The table below lists 8 crystals of two elements with their Young's modulus and elastic constant C12. All of these values come from WC calculations run in SIESTA.

```
crystal    structure  Young's modulus (GPa)  C12 (GPa)
Li3Cu     Cu3Au type                     34         27
GaSb        wurtzite                     74         33
CdSe       rock salt                     85         43
ZnSe2           Pa-3                     92         58
Ti3Cu          Pm-3n                    152         82
PtSn2       fluorite                     67         83
HfC        rock salt                    461        112
ZrC      zinc blende                    102        144
```

If you sort by Young's modulus, the elastic constant C12 tends to climb along with it. It is a tendency, not a strict rule. Not every pair fits. For CdSe the Young's modulus is 85 GPa and for PtSn2 it is 67 GPa, so CdSe is ahead there. Its elastic constant C12, however, is lower: 43 GPa for CdSe, 83 GPa for PtSn2.